# Films with (0001) faces: electron affinity, surface energy and minimum direct gap

The table below lists the electron affinity, surface energy and minimum direct gap of 6 films with (0001) faces, all calculated with PBEsol in ABINIT.

```
crystal,crystal structure,film,electron affinity (eV),surface energy (J/m²),minimum direct gap (eV)
Te(0001),P3_121,6.0 Å,4.84,0.22,1.022
Si3N4(0001),P6_3/m,4.4 Å,4.62,3.04,1.377
Ga2O3(0001),R-3c,9.0 Å,4.11,1.13,2.916
SiO2(0001),P3_221,5.4 Å,4.77,2.40,3.613
Y2O3(0001),P-3m1,17.3 Å,2.11,0.88,4.280
Al2O3(0001),R-3c,8.7 Å,1.82,1.84,4.884
```

As a rule of thumb, the minimum direct gap runs against the electron affinity here. A crystal whose electron affinity is larger mostly has a minimum direct gap that is smaller. Compare SiO2(0001) and Si3N4(0001): the electron affinity is larger for SiO2(0001) (4.77 eV, against 4.62 eV), while the minimum direct gap is larger (3.613 eV, against 1.377 eV). The largest minimum direct gap belongs to Al2O3(0001) (4.884 eV), while Te(0001) has the smallest (1.022 eV). The crystals Te(0001) and SiO2(0001) have nearly the same electron affinity, 4.84 eV and 4.77 eV, yet their minimum direct gap differs clearly: 1.022 eV against 3.613 eV.